Listed here are 8 crystals that contain tantalum together with their minimum optical phonon frequency, Drude plasma energy and maximum zone-centre phonon frequency without LO shift, each value having been calculated at the PBEsol level in the unnamed code.

```
crystal	min. optical phonon at Γ (cm⁻¹)	Drude plasma energy (eV)	max. phonon at Γ, no LO shift (cm⁻¹)
Hf2TaN (Cmmm)	117.32	4.0	673.0
Ta3MoC2 (P3m1)	74.93	4.2	672.7
TaV2 (cubic Laves)	155.38	3.5	371.9
TaVRuW (F-43m)	163.36	3.3	275.9
TaCo2Mo (Cmmm)	65.11	6.4	263.3
TaNbMo2 (P4/mmm)	121.24	8.1	260.0
HfTaCu2 (P-6m2)	47.80	4.5	203.8
TaNbAg2 (P4/mmm)	93.94	7.0	199.8
```

A higher Drude plasma energy is usually accompanied by a lower maximum zone-centre phonon frequency without LO shift in this table. Not every crystal fits. Hf2TaN has a higher Drude plasma energy than TaVRuW (4.0 eV against 3.3 eV), but a higher maximum zone-centre phonon frequency without LO shift (673.0 cm⁻¹ against 275.9 cm⁻¹). Among the crystals in the table, TaNbMo2 has the highest Drude plasma energy, at 8.1 eV, while TaVRuW has the lowest, at 3.3 eV.